## Results for crystals of two elements: volume per atom and density

This table gives the volume per atom and density for 10 crystals of two elements. The values come from calculations with BLYP+D3(BJ), done in GPAW. The column with the mean atomic mass is not a computed result. It is derived from the formula.

```
crystal  structure  volume per atom (Å³)  mean atomic mass (u)  density (g/cm³)
HfTe2    CdI2 type                 28.74                144.56              8.4
TaSe2    CdI2 type                 20.79                112.96              9.0
ZnS       wurtzite                 19.33                 48.72              4.2
TaS2     CdI2 type                 18.35                 81.69              7.4
PtS2     CdI2 type                 17.31                 86.40              8.3
SnO2        rutile                 12.33                 50.24              6.8
GaN       wurtzite                 11.94                 41.87              5.8
SiC       wurtzite                 10.29                 20.05              3.2
ZrB2        P6/mmm                  9.92                 37.61              6.3
NbB2        P6/mmm                  8.94                 38.18              7.1
```

In most cases, a larger volume per atom goes with a higher mean atomic mass. Compare ZnS with PtS2. The volume per atom is larger for ZnS (19.33 Å³) than for PtS2 (17.31 Å³). Still, the mean atomic mass of ZnS is lower, at 48.72 u against 86.40 u. The volume per atom is largest for HfTe2, with 28.74 Å³. It is smallest for NbB2, with 8.94 Å³.